Each of the 9 crystals of space group P-3m1 that contain ruthenium below is given with its formation energy, density and mean nearest-neighbour distance. These were calculated with SevenNet-0 in SevenNet.

```
crystal     formation energy (eV/atom)  density (g/cm³)  mean nearest-neighbour distance (Å)
Co2RuSi6                         -0.44             5.25                               2.3241
Co2NiRu3                          0.17            10.97                               2.4836
AlCoRu2                          -0.07             9.20                               2.5298
Al2Cu9Ru                         -0.01             8.02                               2.5026
Ba3RuSn2O9                       -2.05             6.87                               2.2353
IrRu                              0.06            17.11                               2.7049
Ni3RuSi2                         -0.51             7.92                               2.3760
Hg3Ru9BC2                         0.38            11.97                               2.1740
TaNb2Ru9                         -0.15            11.84                               2.7588
```

The formation energy is highest for Hg3Ru9BC2 (0.38 eV/atom) and lowest for Ba3RuSn2O9 (-2.05 eV/atom). The formation energy and the density tend to go together. A higher formation energy usually comes with a higher density. One exception is Al2Cu9Ru against TaNb2Ru9. Al2Cu9Ru has the higher formation energy (-0.01 eV/atom against -0.15 eV/atom), but its density is lower: 8.02 g/cm³ against 11.84 g/cm³.